For 6 crystals that contain nitrogen, the effective electron mass, effective hole mass and minimum direct gap given below were obtained from PBEsol+D3(BJ) calculations performed with SIESTA 5.4.2. The crystal structures had previously been relaxed with r2SCAN. Only the mean atomic mass is taken directly from the formula rather than from the calculations.

| crystal | structure | electron mass (mₑ) | hole mass (mₑ) | minimum direct gap (eV) | mean atomic mass (u) |
|---|---|---|---|---|---|
| AlIn3N4 | Pm | 0.1 | 0.20 | 0.462 | 53.4 |
| SnH5CI3N2 | Amm2 | 0.2 | 0.10 | 0.732 | 45.4 |
| ZnGeN2 | Pna2_1 | 0.2 | 0.51 | 1.962 | 41.5 |
| Al3Ga3In2N8 | Pm | 0.2 | 0.59 | 1.154 | 39.5 |
| As3N5 | Imm2 | 0.3 | 1.34 | 1.593 | 36.9 |
| Si2SnN4 | P2_1/m | 0.4 | 1.18 | 2.456 | 33.0 |

The minimum direct gap tends to be smaller where the mean atomic mass is higher, although the trend is not strict. Not all crystals follow this pattern. The mean atomic mass is higher for ZnGeN2 (41.5 u) than for Al3Ga3In2N8 (39.5 u), whereas the minimum direct gap of ZnGeN2 (1.962 eV) is larger than that of Al3Ga3In2N8 (1.154 eV).